Volume per atom, formation energy and maximum atomic spin moment across crystals that contain cobalt

Tabulated are calculated volume per atom, formation energy and maximum atomic spin moment (PBE, VASP) for 6 crystals that contain cobalt. Mean atomic masses derive from the chemical formulas, not from the calculations.

| crystal | structure | volume per atom (Å³) | mean atomic mass (u) | formation energy (eV/atom) | max. spin moment of an atom (μB) |
|---|---|---|---|---|---|
| Co2Ir | P3m1 | 12.40 | 103 | 0.04 | 1.7 |
| Co6As3P | Cmc2_1 | 12.31 | 61 | −0.24 | 0.6 |
| LaYCo2Ge4 | Immm | 18.45 | 80 | −0.67 | 0.0 |
| Lu4Al16Co3 | P4/mmm | 17.15 | 57 | −0.46 | 0.0 |
| Co3Ni2Ru | P3m1 | 11.50 | 66 | 0.08 | 1.7 |
| Fe2Co4W6B | Fd-3m | 12.54 | 112 | −0.07 | 0.0 |

The volume per atom is largest for LaYCo2Ge4, at 18.45 Å³, and smallest for Co3Ni2Ru, at 11.50 Å³. A larger volume per atom tends to go with a smaller maximum atomic spin moment. An exception is Co2Ir: its volume per atom is larger than that of Co6As3P (12.40 Å³ against 12.31 Å³), yet its maximum atomic spin moment is larger (1.7 μB against 0.6 μB). Despite similar volumes per atom, 12.40 Å³ and 12.54 Å³, the maximum atomic spin moment of Co2Ir (1.7 μB) differs clearly from that of Fe2Co4W6B (0.0 μB). PBE usually yields slightly larger volumes than measured, hence slightly low densities.